## Density, electron mean free path at 300 K and basal-plane phonon-limited resistivity at 300 K for a set of crystals of space group P4/mmm

The values in the table below are the density, electron mean free path at 300 K and basal-plane phonon-limited resistivity at 300 K of 8 crystals of space group P4/mmm, calculated with PBEsol using the unnamed plane-wave code.

| crystal | density (g/cm³) | electron mean free path at 300 K (nm) | basal-plane phonon-limited resistivity at 300 K (μΩ cm) |
|---|---|---|---|
| ZrTaGe2 | 9.35 | 3.2 | 54.20 |
| ZrTaSi2 | 7.72 | 3.2 | 46.50 |
| TiAgIr2 | 15.33 | 4.6 | 24.94 |
| Nb3In | 8.90 | 6.2 | 22.37 |
| WMoSi2Ge2 | 9.46 | 27.6 | 21.71 |
| ZrTaC2 | 10.49 | 6.3 | 18.19 |
| HfTiCN | 9.73 | 7.4 | 14.72 |
| CoNiSi4 | 5.04 | 21.9 | 6.61 |

The electron mean free path at 300 K and the basal-plane phonon-limited resistivity at 300 K broadly run against each other here, so that a longer electron mean free path at 300 K usually comes with a lower basal-plane phonon-limited resistivity at 300 K. An example that does not follow the pattern is WMoSi2Ge2, whose electron mean free path at 300 K of 27.6 nm exceeds the 7.4 nm of HfTiCN, while the basal-plane phonon-limited resistivity at 300 K of WMoSi2Ge2 (21.71 μΩ cm) is higher than that of HfTiCN (14.72 μΩ cm). If you separate out the 3 crystals that contain tantalum, their mean basal-plane phonon-limited resistivity at 300 K is 39.63 μΩ cm, against 18.07 μΩ cm for the remaining ones.